### Crystals of three elements: longitudinal speed of sound and formation energy

Calculated values of the longitudinal speed of sound and formation energy for 17 crystals of three elements are collected in the table. The calculations used PBEsol in the unnamed code.

\begin{tabular}{lrrr}
\hline
crystal & structure & longitudinal speed of sound (km/s) & formation energy (eV/atom) \\
\hline
Ru2WMo & P4/mmm & 5.954 & 0.06 \\
ZnPbP2 & I-42d & 4.307 & 0.02 \\
Si4GeC5 & I-4m2 & 10.875 & -0.14 \\
TiAlCu2 & P4/mmm & 5.994 & -0.21 \\
Ti2InGe & P6\_3/mmc & 5.025 & -0.27 \\
Pb3Te2S & I4/mmm & 3.211 & -0.39 \\
Mo2Si3Ge & P4mm & 7.929 & -0.50 \\
SnPb6S7 & R-3m & 3.745 & -0.55 \\
TiCo2Si2 & I4/mmm & 7.431 & -0.69 \\
ThVB4 & Cmmm & 7.565 & -0.71 \\
TiAlPt2 & P4/mmm & 4.901 & -0.98 \\
ZrSi5N8 & R-3m & 10.662 & -0.98 \\
La3InO & Pm-3m & 4.183 & -1.49 \\
LiNb2O5 & Cmmm & 7.919 & -2.51 \\
MgVO3 & Cmcm & 7.400 & -2.57 \\
ThSeO & P4/nmm & 4.756 & -2.98 \\
YNbO4 & C2/c & 6.586 & -3.25 \\
\hline
\end{tabular}

At the top of the range of formation energy is Ru2WMo with 0.06 eV/atom. At the bottom is YNbO4 with -3.25 eV/atom. Comparing the formation energy with the longitudinal speed of sound does not reveal any clear pattern here.